With the unnamed code, the band gaps were computed at the PBE0+D3(BJ)-ATM level for 13 crystals of four elements, which are collected in the following table. Relaxed structures from PBEsol served as input for the calculations reported here. The mean atomic mass is not a calculated result but follows directly from the chemical formula.

| crystal | mean atomic mass (u) | band gap (eV) |
|---|---|---|
| CaCdGeP2 (P6_3mc) | 57.41 | 1.2 |
| Y2ScInN4 (Cm) | 49.20 | 2.7 |
| Sr3Zr2TiO9 (Cmmm) | 42.48 | 4.9 |
| Mg3HgTe3S (Pmm2) | 86.05 | 2.6 |
| KMgScN2 (P-4m2) | 27.27 | 3.2 |
| V2AlGaSe8 (C2) | 69.20 | 1.6 |
| ScAlGa2O6 (P1) | 30.74 | 5.6 |
| YSc2In2N5 (P1) | 47.85 | 3.3 |
| Mg4ZrGeO8 (I-4) | 27.79 | 5.6 |
| YSc2In2N5 (P-1) | 47.85 | 3.3 |
| ScGa2InO6 (Cm) | 39.52 | 4.8 |
| ZrHfTi2S8 (Pm) | 51.83 | 2.0 |
| AlGa2InO6 (Cm) | 37.72 | 4.3 |

- For most crystals in the table, a higher mean atomic mass is accompanied by a smaller band gap.
- An exception to this tendency is Sr3Zr2TiO9: its mean atomic mass is higher than that of KMgScN2 (42.48 u against 27.27 u), yet its band gap is larger (4.9 eV against 3.2 eV).
- KMgScN2 and Mg4ZrGeO8 have nearly the same mean atomic mass (27.27 u and 27.79 u), but clearly different values of the band gap (3.2 eV and 5.6 eV).
- When the table is divided into the 5 crystals that contain oxygen and the rest, mean values of the band gap of 5.0 eV and 2.5 eV are found.

It is not shown by calculations of this type that all of these crystals can be made. Some have so far only been described on paper.